Band gaps across crystals of four elements

For 19 crystals of four elements we have calculated the band gaps with PBEsol, using GPAW, and the results are collected in the following table. The geometries entering these calculations come from a prior relaxation with r2SCAN. The column for the mean atomic mass requires no calculation, as it is given by the formula of each crystal.

| crystal | structure | band gap (eV) | mean atomic mass (u) |
|---|---|---|---|
| Ti2Co2SiGe | P-6 | 0.00 | 52.39 |
| ZrHfTa2Si4 | Pmm2 | 0.00 | 92.99 |
| Hf2TiIrSi4 | Pm | 0.00 | 88.68 |
| Ta2WSi4Ge | Pmm2 | 0.00 | 91.34 |
| InCuAg4Sn2 | Pm | 0.00 | 105.91 |
| Mg2Ge2Te3Se3 | Cm | 0.00 | 81.36 |
| In2CdSnAs4 | I-42m | 0.00 | 95.06 |
| WMoSi3Ge | Amm2 | 0.00 | 72.78 |
| MgPb2Te2Se | I4mm | 0.21 | 128.81 |
| Al2Ga3InAs6 | Cm | 0.51 | 68.96 |
| YScInN3 | C2/m | 0.85 | 48.45 |
| Al5GaSb4As2 | Pm | 0.90 | 70.13 |
| SrSn2PbO6 | P4/mmm | 1.36 | 62.82 |
| Sr2ZrTiO6 | P4/mmm | 1.84 | 41.03 |
| CdHClO | P6_3mc | 2.36 | 41.22 |
| ZnBeGe2N4 | I-4 | 2.52 | 34.46 |
| LaLuSc2O6 | P-3m1 | 3.04 | 49.98 |
| YSc2InO6 | R3 | 3.64 | 38.96 |
| CaZrAl2O6 | R32 | 3.68 | 28.13 |

If we separate out the 6 crystals that contain oxygen, their mean band gap comes to 2.65 eV, compared with 0.38 eV for the others. In most cases, a crystal with a higher mean atomic mass has a smaller band gap, though this should be read as a tendency rather than a strict rule. MgPb2Te2Se is one case that doesn't fit. Its mean atomic mass of 128.81 u is higher than the 52.39 u of Ti2Co2SiGe. Its band gap of 0.21 eV is larger than the 0.00 eV of Ti2Co2SiGe.

As a rule, band gaps from PBEsol come out smaller than measured values.